Listed below are 8 crystals that contain magnesium together with their Poisson's ratio and longitudinal speed of sound, as calculated in LAMMPS 22 Jul 2025 at the MEAM level. The mean atomic mass is simply read off from the formula of each crystal, not obtained from the calculations.

```
crystal,Poisson's ratio,mean atomic mass (u),longitudinal speed of sound (km/s)
LiMg (CsCl type),0.220,16,5.52
Li5Mg3 (Cmmm),0.233,13,5.36
YMg (P-6m2),0.271,57,4.49
YMg (CsCl type),0.287,57,4.60
MgAl (R-3m),0.296,26,6.17
MgAl (WC type),0.300,26,6.15
Mg5Al3 (Amm2),0.309,25,6.03
MgAl7 (P-6m2),0.321,27,6.45
```

- The longitudinal speed of sound ranges from 4.49 km/s for YMg (P-6m2) up to 6.45 km/s for MgAl7.
- The Poisson's ratio and the longitudinal speed of sound tend to rise together: a higher Poisson's ratio mostly goes with a higher longitudinal speed of sound.
- One case running against this is YMg (P-6m2), whose Poisson's ratio (0.271) exceeds that of LiMg (0.220) while its longitudinal speed of sound (4.49 km/s) is lower than that of LiMg (5.52 km/s).
- The tendency fails too for Mg5Al3 relative to MgAl (R-3m). The Poisson's ratio of Mg5Al3 is higher (0.309 and 0.296 respectively), but its longitudinal speed of sound is lower (6.03 km/s and 6.17 km/s respectively).
- The mean longitudinal speed of sound is 6.20 km/s among the 4 crystals that contain aluminium and 4.99 km/s among those that do not.